Debye temperature, estimated Vickers hardness and heat capacity at 300 K of crystals that contain indium

In this exercise we look at 14 crystals that contain indium. For each one, the Debye temperature, estimated Vickers hardness and heat capacity at 300 K were calculated with PET-OMAD-S, using UPET.

| crystal | structure | elastic Debye temperature (K) | estimated Vickers hardness (GPa) | isobaric heat capacity at 300 K (J/(K·mol of atoms)) |
|---|---|---|---|---|
| In2SbAs | P-4m2 | 206.1 | 3 | 24.1 |
| AlIn2Sb3 | Imm2 | 215.0 | 3 | 23.8 |
| AlGaInSb3 | Imm2 | 226.1 | 4 | 23.7 |
| InAs | wurtzite | 228.0 | 4 | 23.9 |
| Al3InSb4 | P-43m | 252.6 | 4 | 23.3 |
| In4As3P | P-43m | 245.6 | 4 | 23.6 |
| AlIn2As3 | P3m1 | 259.5 | 4 | 23.4 |
| AlGaInAs3 | Imm2 | 283.5 | 5 | 23.2 |
| In4SbN3 | P-43m | 268.6 | 5 | 21.8 |
| In4AsN3 | P-43m | 289.8 | 5 | 21.3 |
| Al3InP4 | Pm | 417.3 | 6 | 21.3 |
| InB3As4 | P-43m | 404.0 | 8 | 20.4 |
| GaIn3N4 | P-4m2 | 399.1 | 9 | 19.4 |
| InB3N4 | P-43m | 901.0 | 24 | 13.8 |

Comparing the columns, crystals with a higher heat capacity at 300 K mostly have a lower Debye temperature. Compare Al3InP4 and GaIn3N4. Al3InP4 has the higher heat capacity at 300 K, 21.3 J/(K·mol of atoms) against 19.4 J/(K·mol of atoms). But its Debye temperature, 417.3 K, is higher than the 399.1 K of GaIn3N4. The heat capacity at 300 K ranges from 13.8 J/(K·mol of atoms) for InB3N4 up to 24.1 J/(K·mol of atoms) for In2SbAs.